**Mean nearest-neighbour distance and density of states near the Fermi level of films with (001) faces**

The mean nearest-neighbour distance and density of states near the Fermi level were calculated for 14 films with (001) faces. The method is PBE. The program is GPAW 26.7.0.

| crystal | crystal structure | film | mean nearest-neighbour distance (Å) | DOS within 0.2 eV of the Fermi level (states/eV per atom) |
|---|---|---|---|---|
| ZrC(001) | rock salt | 4.7 Å | 2.204 | 0.11 |
| Mg(001) | fcc | 6.8 Å | 3.122 | 0.63 |
| In(001) | bcc | 7.6 Å | 3.252 | 0.40 |
| MnNi2Ge2(001) | Cmcm | 9.9 Å | 2.387 | 0.60 |
| Ni(001) | fcc | 7.0 Å | 2.444 | 1.81 |
| ZnGa3Au4(001) | – | 13 Å, Zn at the surface | 2.623 | 0.32 |
| V2Cl(001) | C222 | 5.7 Å | 2.388 | 2.43 |
| Ag(001) | fcc | 10.4 Å | 2.906 | 0.26 |
| V2WGe6(001) | C222 | 19.9 Å | 2.564 | 0.72 |
| IrW(001) | Pmma | 14.6 Å | 2.720 | 0.80 |
| FeRh2(001) | – | 12 Å, Fe at the surface | 2.632 | 1.55 |
| W3Mo4(001) | C2/m | 5.2 Å | 2.568 | 1.19 |
| Al2CuAg2(001) | – | 9 Å, Ag at the surface | 2.654 | 0.31 |
| WO2(001) | P4_2/mnm | 4.1 Å | 1.958 | 0.29 |

Knowing the density of states near the Fermi level does not help to predict the mean nearest-neighbour distance in this set. The largest value of the density of states near the Fermi level is 2.43 states/eV per atom, for V2Cl(001). The smallest is 0.11 states/eV per atom, for ZrC(001).